# Table of band gaps for crystals of space group P6_3mc that contain tin

The table below gives the band gaps of 13 crystals of space group P6_3mc that contain tin, calculated with r2SCAN in VASP 6.6.1. Mean atomic masses are taken from the formulae and do not come from the calculations.

| crystal | band gap (eV) | mean atomic mass (u) |
|---|---|---|
| NaSnN | 1.498 | 52 |
| LiSnN | 1.215 | 47 |
| KSnP | 1.195 | 63 |
| NaSnP | 0.881 | 58 |
| KSnAs | 0.676 | 78 |
| SrSnS3 | 0.546 | 61 |
| KSnSb | 0.526 | 93 |
| LaAuSn | 0.000 | 152 |
| SiGe2Sn | 0.000 | 73 |
| SrSnSe3 | 0.000 | 89 |
| Sr2AlInSn2 | 0.000 | 92 |
| Ge3Sn | 0.000 | 84 |
| HfCuSn | 0.000 | 120 |

Crystals with a larger band gap tend to have a lower mean atomic mass. Compare KSnSb with SiGe2Sn: the band gap is 0.526 eV for KSnSb and 0.000 eV for SiGe2Sn, so larger for KSnSb, whereas the mean atomic mass of KSnSb, 93 u, is higher than that of SiGe2Sn, 73 u. The series KSnP 1.195 eV, KSnAs 0.676 eV, KSnSb 0.526 eV, in which one element moves down its group, shows a band gap that falls at every step.